Change in volume per atom and distance to the site's neighbours in a set of platinum-doped crystals

For 13 platinum-doped crystals, the change in volume per atom and distance to the site's neighbours were calculated with PET-OMat-S, using UPET, and are listed in the table.

```
crystal	crystal structure	defect	change in volume (%)	mean distance to neighbours (Å)
ZrPd7As2	I4/mmm	Pt-doped, cell of 30 atoms	0.0	2.854
In7Pd3	Im-3m	Pt-doped, cell of 40 atoms	-0.1	2.841
AlPd	P2_13	Pt-doped, cell of 32 atoms	0.0	2.810
RuSi	P4/mmm	Pt-doped, −0.8% biaxial strain in the (001) plane, cell of 32 atoms	1.1	2.588
Al3FeCo4	Im-3m	Pt-doped, cell of 32 atoms	1.2	2.557
LaNi2Ge2	I4/mmm	Pt-doped, cell of 25 atoms	1.4	2.525
NiRuSi4	P4/mmm	Pt-doped, cell of 24 atoms	0.7	2.505
ZrIr2MoSi2	Pmn2_1	Pt-doped, cell of 24 atoms	0.2	2.488
NiS2	Pa-3	Pt-doped, cell of 24 atoms	2.1	2.441
LiFeP	P4/nmm	Pt-doped, cell of 24 atoms	2.3	2.364
NiCuS2	P3m1	Pt-doped, cell of 36 atoms	1.2	2.349
Cu2O	Pn-3m	Pt-doped, cell of 24 atoms	1.2	2.034
GeO2	P4_2/mnm	Pt-doped, cell of 24 atoms	2.0	1.997
```

On the whole, the change in volume per atom and the distance to the site's neighbours move in opposite directions: a larger change in volume per atom mostly goes with a smaller distance to the site's neighbours. Compare Pt-doped Al3FeCo4 with Pt-doped ZrIr2MoSi2: the change in volume per atom is 1.2 % for Pt-doped Al3FeCo4 and 0.2 % for Pt-doped ZrIr2MoSi2, so Pt-doped Al3FeCo4 has the larger change in volume per atom. Its distance to the site's neighbours, however, is larger, 2.557 Å against 2.488 Å. The same kind of exception appears for Pt-doped NiS2 and Pt-doped Cu2O. Of the two, Pt-doped NiS2 has the larger change in volume per atom, 2.1 % against 1.2 %, but its distance to the site's neighbours is larger: 2.441 Å against 2.034 Å for Pt-doped Cu2O. Among these crystals, Pt-doped LiFeP has the largest change in volume per atom (2.3 %) and Pt-doped In7Pd3 the smallest (-0.1 %).